Table of volume per atom and Debye temperature for crystals that contain nickel

Below are the volume per atom and Debye temperature of 13 crystals that contain nickel. These were computed, not measured. We used PET-OMat-S as run in UPET 0.3.1. The mean atomic mass was not a result of the calculations. It followed from the formula.

```
crystal        structure  volume per atom (Å³)  mean atomic mass (u)  elastic Debye temperature (K)
CdNiTe2               Cm                  28.8                   107                          121.5
La2Ni2Sn          P4/mbm                  22.5                   103                          196.7
CoNiPt2             P3m1                  13.6                   127                          296.8
Fe9NiPdPt             Pm                  12.5                    72                          305.8
Ti2TaNiPd2Ge3       Amm2                  15.3                    85                          336.8
Al2NiAg              R3m                  15.0                    55                          343.4
Al4CoNiPt2        P4/mmm                  13.4                    77                          359.1
VNiPd               Imm2                  13.0                    72                          389.7
CoNiCu2            I-4m2                  11.3                    61                          403.5
MnCoNiPd            Pmmm                  12.5                    70                          411.2
MgCdNi4O8          I-4m2                  10.9                    36                          456.7
Al4Ni3Ru           Im-3m                  12.4                    48                          504.6
CoNiB2            Pmn2_1                   7.9                    35                          681.7
```

A higher mean atomic mass generally went with a lower Debye temperature. This was a tendency, not a strict rule. Compare VNiPd with Al2NiAg. The mean atomic mass of VNiPd was 72 u, that of Al2NiAg was 55 u. The Debye temperature came to 389.7 K and 343.4 K. So the Debye temperature of VNiPd was higher, against the tendency. The Debye temperature was highest for CoNiB2 (681.7 K) and lowest for CdNiTe2 (121.5 K).